For 7 crystals that contain selenium, the volume per atom and density were calculated with PBE. The program used was VASP. The table below shows the results. The column with the mean atomic mass was not calculated. It is obtained from the formula of each crystal.

| crystal | structure | volume per atom (Å³) | mean atomic mass (u) | density (g/cm³) |
|---|---|---|---|---|
| LiSe6 | Pm-3m | 43.6 | 68.7 | 2.6 |
| SiSe3 | P6/mmm | 39.0 | 66.2 | 2.8 |
| ZnBe3Se4 | P3m1 | 18.9 | 51.0 | 4.5 |
| GaSe4 | P4/mmm | 24.6 | 77.1 | 5.2 |
| BiAsSe | Cm | 30.7 | 121.0 | 6.5 |
| Sb2Se | P4/mmm | 26.8 | 107.5 | 6.7 |
| Mo3Se | Pm-3n | 15.7 | 91.7 | 9.7 |

Among these crystals, the volume per atom ranges from 15.7 Å³ for Mo3Se to 43.6 Å³ for LiSe6. The table shows a tendency for the density to decrease as the volume per atom increases. Some crystals do not fit this tendency. Compare BiAsSe and ZnBe3Se4. BiAsSe has the larger volume per atom, 30.7 Å³ against 18.9 Å³. Its density, however, is higher: 6.5 g/cm³ against 4.5 g/cm³. Why is BiAsSe denser than ZnBe3Se4? Its atoms are heavier on average, with a mean atomic mass of 121.0 u compared with 51.0 u. Since density is the mean atomic mass divided by the volume per atom, this outweighs the larger volume per atom of BiAsSe.

Densities from PBE are usually slightly lower than measured, because the calculated volumes are slightly larger.